## Bulk modulus, birefringence and electronic permittivity in crystals that contain zirconium

We use VASP 6.6.1 to calculate, with PBE, the bulk modulus, birefringence and electronic permittivity of 10 crystals that contain zirconium. The table collects the results.

| crystal | structure | bulk modulus (GPa) | birefringence, extraordinary less ordinary index | electronic relative permittivity |
|---|---|---|---|---|
| ZrSiO4 | F-43m | 103.2 | 0.00 | 2.3 |
| ZrO2 | I4_1/amd | 172.9 | −0.05 | 4.4 |
| Ca2ZrHfO6 | P4/mmm | 161.5 | 0.00 | 4.5 |
| Zr2SiSnO8 | I-4m2 | 185.9 | 0.12 | 4.5 |
| Zr2TiSiO8 | I-4m2 | 194.8 | 0.15 | 4.7 |
| BaSrZrTiO6 | F-43m | 158.6 | 0.00 | 5.5 |
| ZrHfGeO6 | P3m1 | 224.1 | −0.06 | 6.1 |
| Zr3Si3N8 | R3 | 150.0 | −0.07 | 7.1 |
| Zr2SnPbO6 | P4/mmm | 156.7 | 0.00 | 7.2 |
| ZrCoP | half-Heusler | 167.2 | 0.00 | 17.7 |

Here the birefringence gives no clear guide to the bulk modulus. The bulk modulus is highest for ZrHfGeO6 and lowest for ZrSiO4: 224.1 GPa against 103.2 GPa.